# Table of mean nearest-neighbour distance and formation energy across crystals that contain aluminium

For 11 crystals that contain aluminium we calculated the mean nearest-neighbour distance and formation energy with MACE-MPA-0, using MACE. The results are collected in the table below.

```
crystal      structure  mean nearest-neighbour distance (Å)  formation energy (eV/atom)
Al3Ag           I4/mmm                               2.8717                      0.0433
AlGa2In3Sb6       P3m1                               2.7389                     −0.1255
Al4BiSbAs2         R3m                               2.5411                     −0.2127
Al3In3P4N2        P3m1                               2.2499                     −0.3100
Ga3AlAs4          P3m1                               2.4830                     −0.3863
Al4As3P          I-42m                               2.4196                     −0.5228
Ti2AlPt         P4/mmm                               2.7537                     −0.6060
La2AlFeSe6       Fm-3m                               2.6222                     −0.9852
YAl4GaN6            C2                               2.0201                     −0.9998
Sc3AlN4           P2/c                               2.1665                     −1.7125
Lu2ScAlO6          R-3                               2.0035                     −3.5304
```

The largest mean nearest-neighbour distance in the table belongs to Al3Ag, and the smallest mean nearest-neighbour distance belongs to Lu2ScAlO6. The table shows a positive tendency between mean nearest-neighbour distance and formation energy. A larger mean nearest-neighbour distance mostly comes with a higher formation energy. La2AlFeSe6 and Al3In3P4N2 go against this tendency. The mean nearest-neighbour distance of La2AlFeSe6 (2.6222 Å) is larger than that of Al3In3P4N2 (2.2499 Å), yet its formation energy (−0.9852 eV/atom) is lower than the formation energy of Al3In3P4N2 (−0.3100 eV/atom). Ti2AlPt and Al4BiSbAs2 form a further exception. Ti2AlPt has 2.7537 Å for its mean nearest-neighbour distance and Al4BiSbAs2 has 2.5411 Å, so the mean nearest-neighbour distance of Ti2AlPt is larger. Even so, Ti2AlPt has a formation energy of −0.6060 eV/atom, which is lower than the −0.2127 eV/atom of Al4BiSbAs2. With almost equal mean nearest-neighbour distance, 2.0201 Å for YAl4GaN6 and 2.0035 Å for Lu2ScAlO6, the two crystals still differ clearly in formation energy, at −0.9998 eV/atom and −3.5304 eV/atom.